8 crystals of three elements listed. Their minimum direct gap, volume per atom and minimum optical phonon frequency were calculated with PBE+D3(BJ), run in VASP 6.6.1.

| crystal | structure | minimum direct gap (eV) | volume per atom (Å³) | min. optical phonon at Γ (cm⁻¹) |
|---|---|---|---|---|
| Cs2BrCl | P4/mmm | 4.66 | 37.6 | 37 |
| CdHgI4 | C2/m | 1.22 | 35.9 | 30 |
| LiAlI4 | P-4m2 | 0.17 | 33.1 | 17 |
| NaInCl4 | P3m1 | 0.52 | 24.3 | 49 |
| ZnCdCl4 | C2/m | 3.84 | 23.1 | 56 |
| Al2SeS | P-3m1 | 2.36 | 22.9 | 24 |
| ZrHf4S10 | C2/m | 0.91 | 21.6 | 50 |
| ScInO3 | P3m1 | 1.22 | 13.0 | 84 |

No clear link between minimum optical phonon frequency and minimum direct gap in this table. Largest value of minimum direct gap is for Cs2BrCl (4.66 eV). Smallest is for LiAlI4 (0.17 eV).